# Calculated mean nearest-neighbour distance and band gap of sheets that contain oxygen

Listed: mean nearest-neighbour distance and band gap of 12 sheets that contain oxygen. All values were calculated with PBEsol in GPAW 26.7.0.

| crystal | mean nearest-neighbour distance (Å) | band gap (eV) |
|---|---|---|
| CdMoSO6 | 1.7436 | 3.2 |
| Nb2CO2 | 2.0990 | 0.0 |
| Mg2FeO6 | 1.8823 | 0.0 |
| MgGe3O4 | 2.0042 | 2.0 |
| MgSnO2 | 2.0454 | 2.5 |
| Cr4SBr4O3 | 2.1747 | 0.4 |
| YBi3Cl4O4 | 2.5161 | 2.9 |
| ReW2MoO8 | 2.0224 | 0.0 |
| TaO2 | 2.0703 | 0.0 |
| Ge2Sn2Se5O3 | 2.2448 | 0.0 |
| WMoSO3 | 2.0768 | 1.2 |
| TiClO | 2.1306 | 0.0 |

Sorting by the mean nearest-neighbour distance gives no clear ordering of the band gap. YBi3Cl4O4 has the largest mean nearest-neighbour distance (2.5161 Å) and CdMoSO6 the smallest mean nearest-neighbour distance (1.7436 Å).